This table contains 7 crystals that contain cadmium. Their maximum zone-centre phonon frequency without LO shift, minimum optical phonon frequency and volume per atom were computed in UPET with PET-MAD-S 1.6.

```
crystal             max. phonon at Γ, no LO shift (cm⁻¹)  min. optical phonon at Γ (cm⁻¹)  volume per atom (Å³)
BeCdF4 (Cmmm)                                        815                           −452.2                 11.08
K4CdSb2 (R-3m)                                       220                             25.0                 44.91
Cd4TeSe2S (Pm)                                       250                             25.7                 29.42
Mg2Cd2Te3Se (Amm2)                                   278                             29.8                 32.61
Mg10TlCd (C2)                                        262                             50.7                 22.41
Cd2P2O7 (C2/m)                                      1068                             70.0                 12.46
SrCd3O4 (Pm-3m)                                      443                             97.4                 14.01
```

A tendency is seen for the volume per atom to fall as the maximum zone-centre phonon frequency without LO shift rises: a higher maximum zone-centre phonon frequency without LO shift mostly goes with a smaller volume per atom. Against the trend, a higher maximum zone-centre phonon frequency without LO shift is found for Mg2Cd2Te3Se than for Cd4TeSe2S (278 cm⁻¹ and 250 cm⁻¹), whereas the volume per atom of Mg2Cd2Te3Se is larger: 32.61 Å³, compared with 29.42 Å³. For K4CdSb2 a volume per atom of 44.91 Å³ was obtained, the largest in the set, and for BeCdF4 one of 11.08 Å³, the smallest.

Negative values in the phonon table denote imaginary frequencies, which indicate that the structure is not stable in this form.